I calculated the band gaps of 14 crystals that contain yttrium with revTPSS, using VASP 6.6.1, and put the results in the table below. For the structures I used PBEsol relaxations done in advance, with a different method from the one used here. The mean atomic mass in the table is taken from the formula and is not a calculation result.

| crystal | band gap (eV) | mean atomic mass (u) |
|---|---|---|
| YNbO4 (P-4m2) | 1.691 | 41 |
| YScGaN3 (I4mm) | 0.675 | 41 |
| Y3Ag2Ir (P-3m1) | 0.000 | 112 |
| YP (rock salt) | 0.000 | 60 |
| YAlSe3 (R-3c) | 0.861 | 71 |
| YSc2In2N5 (I4mm) | 0.602 | 48 |
| YSc2In3N6 (C2/m) | 1.856 | 51 |
| YSc2Ga2N5 (I4mm) | 0.206 | 39 |
| YNiSb (half-Heusler) | 0.252 | 90 |
| Lu2YAlO6 (R32) | 3.259 | 56 |
| YIn4As3N8 (P3m1) | 0.000 | 55 |
| YGa2InN4 (Pmmm) | 0.000 | 50 |
| Y3TaO7 (C222_1) | 3.633 | 51 |
| YSc2Al2N5 (I4mm) | 0.400 | 30 |

In the series YSc2Al2N5 0.400 eV, YSc2Ga2N5 0.206 eV, YSc2In2N5 0.602 eV, where only one element changes down a group, the band gap goes up at some steps and down at others. I can't see any clear relation between the band gap and the mean atomic mass in this table. Averaged over the 3 crystals that contain oxygen, the band gap is 2.861 eV. For the rest it is 0.441 eV.